## Formation energy, minimum optical phonon frequency and volume per atom for a set of crystals of space group P2/m

So far, 11 crystals of space group P2/m have been calculated with PET-MAD-S 1.6 in UPET 0.3.1, and their formation energy, minimum optical phonon frequency and volume per atom are listed in the table. The column of mean atomic masses follows from each formula and needs no calculation.

| crystal | formation energy (eV/atom) | min. optical phonon at Γ (cm⁻¹) | mean atomic mass (u) | volume per atom (Å³) |
|---|---|---|---|---|
| ZrMo3N4 | -0.7820 | -240.4 | 54.39 | 10.56 |
| WMo3 | -0.0006 | 113.0 | 117.92 | 15.87 |
| NbMo3N4 | -0.6864 | -216.6 | 54.60 | 10.21 |
| MgNbMo2 | 0.1982 | 135.2 | 77.28 | 16.75 |
| Sc2InBN4 | -1.0442 | -118.3 | 33.95 | 12.86 |
| Cs5RbCl6 | -2.2549 | 22.1 | 80.23 | 34.65 |
| WMo7 | 0.0007 | 91.0 | 106.94 | 15.85 |
| Y6ScGaN8 | -1.7409 | -79.2 | 47.51 | 13.66 |
| VMo3N4 | -0.6896 | -220.3 | 49.35 | 9.71 |
| TaMo3N4 | -0.6750 | -211.5 | 65.60 | 10.21 |
| MgInTe2I | -0.6107 | -42.6 | 104.25 | 33.23 |

Among these crystals, MgNbMo2 has the highest minimum optical phonon frequency (135.2 cm⁻¹) and ZrMo3N4 the lowest (-240.4 cm⁻¹). In general, the volume per atom is larger where the minimum optical phonon frequency is higher, with some exceptions.

Against this trend, WMo3 has a higher minimum optical phonon frequency than Cs5RbCl6 (113.0 cm⁻¹ and 22.1 cm⁻¹), but its volume per atom of 15.87 Å³ is smaller than the 34.65 Å³ of Cs5RbCl6. Another exception concerns WMo7 and MgInTe2I. With 91.0 cm⁻¹ against -42.6 cm⁻¹, WMo7 has the higher minimum optical phonon frequency of the two, but its volume per atom (15.85 Å³) is smaller than that of MgInTe2I (33.23 Å³). For the rest of the table the mean minimum optical phonon frequency is 63.7 cm⁻¹, whereas the 6 crystals that contain nitrogen average -181.1 cm⁻¹. Along VMo3N4 -220.3 cm⁻¹, NbMo3N4 -216.6 cm⁻¹, TaMo3N4 -211.5 cm⁻¹, one element is replaced by the next one down its group, and the minimum optical phonon frequency goes up at each step.

As a reminder for reading the phonon table: a negative entry marks an imaginary frequency, which shows that the structure is not stable in this form.